Point defects in crystals that contain oxygen: calculated maximum gap near the Fermi level and maximum atomic spin moment

For 18 point defects in crystals that contain oxygen I calculated the maximum gap near the Fermi level and maximum atomic spin moment with PBEsol+D3(BJ), running the calculations in GPAW. The results are in the table that follows. All structures come from an earlier relaxation with r2SCAN.

```
crystal     crystal structure                                      defect  max. gap near the Fermi level (eV)  max. spin moment of an atom (μB)
Ga3InO6                    Cm                   P-doped, cell of 30 atoms                               0.587                             0.283
SnSiO4                   Cmmm                                     12.5% N                               0.690                             0.315
GeSnO4                   Pnc2                Ge vacancy, cell of 23 atoms                               1.452                             0.392
SrCu2O2              I4_1/amd                                     12.5% N                               1.598                             0.163
NaIO4                  I4_1/a                   F-doped, cell of 24 atoms                               1.629                             0.155
AlAgO2                   R-3m                Ag vacancy, cell of 27 atoms                               1.663                             0.094
Li14P2N6O3                P-3                 N vacancy, cell of 24 atoms                               1.785                             0.050
LiIO3                    P6_3                 I vacancy, cell of 29 atoms                               1.852                             0.061
AlGa2InO6                  R3                  Cd-doped, cell of 40 atoms                               2.041                             0.099
RbMgBO3              P6_3/mmc                  Ge-doped, cell of 36 atoms                               2.465                             0.193
CaGe2O5                  Pbam                  In-doped, cell of 32 atoms                               2.543                             0.131
Al2O3                    Pbcn                  Pb-doped, cell of 40 atoms                               2.554                             0.255
CsSbP2O8                  P-3                                     12.5% N                               2.651                             0.292
SiO2                   P3_221                   F-doped, cell of 27 atoms                               2.702                             0.289
Si3GeO8                    C2  Si vacancy (site 1 of 2), cell of 23 atoms                               2.940                             0.595
Mg2SiO4                 P-3m1                   F-doped, cell of 42 atoms                               3.002                             0.292
Li2O             antifluorite                                     2.5% Cd                               3.245                             0.130
Al3GaO6                    R3                                    8.33% Sn                               3.271                             0.250
```

If I sort the crystals by maximum atomic spin moment, the maximum gaps near the Fermi level show no clear pattern along the list. Of the crystals in the table, 4 contain silicon. Their mean maximum atomic spin moment is 0.373 μB, while the others average 0.182 μB. The maximum atomic spin moment ranges from 0.050 μB for the N vacancy in Li14P2N6O3 to 0.595 μB for the Si vacancy in Si3GeO8.